Below are the degree of spin polarisation near the Fermi level and net spin moment per atom of 10 crystals that contain zirconium. These were computed, not measured. We used PBEsol as run in GPAW. A prior relaxation with PBE supplied the crystal structures. We did not calculate the mean atomic mass. We read it off the chemical formula.

| crystal | degree of spin polarisation (%) | mean atomic mass (u) | net moment per atom (μB) |
|---|---|---|---|
| Zr3VCN3 (Amm2) | 7 | 47.33 | 0.062 |
| ZrTiCoSi2 (I-4m2) | 34 | 50.84 | 0.211 |
| ZrFe2 (cubic Laves) | 13 | 67.64 | 1.022 |
| YZrFe2Co2 (Imm2) | 43 | 68.28 | 0.812 |
| ZrMn2 (cubic Laves) | 40 | 67.03 | 0.478 |
| ZrNbFe4 (F-43m) | 31 | 67.92 | 0.921 |
| Sr2ZrFeO6 (Fm-3m) | 100 | 41.83 | 0.200 |
| Sr2ZrRuO6 (P4/mmm) | 29 | 46.35 | 0.195 |
| ZrFePb2O6 (Fm-3m) | 100 | 65.75 | 0.200 |
| SrCaZrFeO6 (F-43m) | 100 | 37.08 | 0.200 |

Mean atomic mass and net spin moment per atom tended to rise together. A higher mean atomic mass usually came with a larger net spin moment per atom. Compare Zr3VCN3 with SrCaZrFeO6. The mean atomic mass of Zr3VCN3 was 47.33 u, that of SrCaZrFeO6 was 37.08 u. The net spin moment per atom came to 0.062 μB and 0.200 μB. So the net spin moment per atom of Zr3VCN3 was smaller, against the tendency. By mean atomic mass, ZrMn2 and ZrNbFe4 were almost twins, with 67.03 u and 67.92 u. By net spin moment per atom they were not, with 0.478 μB and 0.921 μB.